Results on minimum optical phonon frequency and elastic constant C44 for crystals of three elements

Below are the minimum optical phonon frequency and elastic constant C44 of 9 crystals of three elements. All values come from PBE calculations run in the unnamed plane-wave code.

| crystal | structure | min. optical phonon at Γ (cm⁻¹) | C44 (GPa) |
|---|---|---|---|
| AlW3C2 | P6_3/mmc | 29 | 98.1 |
| Zr3InN4 | Pm-3m | 134 | 84.7 |
| WMoN2 | P3m1 | 95 | 50.9 |
| Sc3InO6 | R-3 | 117 | 72.9 |
| TiWO4 | I-4m2 | 113 | 57.7 |
| Li6BiAs | P4/mmm | 25 | 45.7 |
| WSO6 | P4/mmm | −708 | 84.9 |
| LiMgC12 | P6/mmm | 88 | 15.8 |
| Sn3Te2S | P-3m1 | −53 | 41.8 |

Across these crystals, elastic constant C44 does not follow minimum optical phonon frequency in any obvious way. Ranked by elastic constant C44, AlW3C2 stands at the top with 98.1 GPa and LiMgC12 at the bottom with 15.8 GPa.

For the phonon frequencies listed here, any negative value denotes an imaginary frequency. Such a value means the structure, as set up, is not stable.